# Minimum direct gap, mean nearest-neighbour distance and electron affinity across films that contain magnesium

The table below has 7 films that contain magnesium in it. The columns are minimum direct gap, mean nearest-neighbour distance and electron affinity. None of it is measured. It all comes from r2SCAN+D4 runs in the unnamed plane-wave code.

| crystal | crystal structure | film | minimum direct gap (eV) | mean nearest-neighbour distance (Å) | electron affinity (eV) |
|---|---|---|---|---|---|
| MgCdHg3S5(100) | Imm2 | 8.3 Å | 1.44 | 2.4621 | 4.556 |
| MgCdS2(11-20) | P3m1 | 8.1 Å | 3.01 | 2.4180 | 3.582 |
| Mg2Zn3Te5(010) | R3m | 4.4 Å | 3.16 | 2.6113 | 2.711 |
| MgO(11-20) | wurtzite | 5.0 Å | 3.40 | 1.9165 | 2.189 |
| MgZnO2(110) | P4/mmm | 17.0 Å | 3.51 | 2.1078 | 2.591 |
| Mg3ZnO4(110) | P4/mmm | 6.3 Å | 3.62 | 2.0913 | 1.947 |
| MgF2(110) | rutile | 9.8 Å | 6.88 | 1.9411 | 2.356 |

For the mean nearest-neighbour distance, the two ends are Mg2Zn3Te5(010) at 2.6113 Å and MgO(11-20) at 1.9165 Å. Now compare the mean nearest-neighbour distance with the electron affinity. A larger mean nearest-neighbour distance mostly comes with a larger electron affinity. But look at Mg2Zn3Te5(010) and MgCdHg3S5(100). Mg2Zn3Te5(010) has the larger mean nearest-neighbour distance, 2.6113 Å against 2.4621 Å. Yet its electron affinity is smaller: 2.711 eV against 4.556 eV.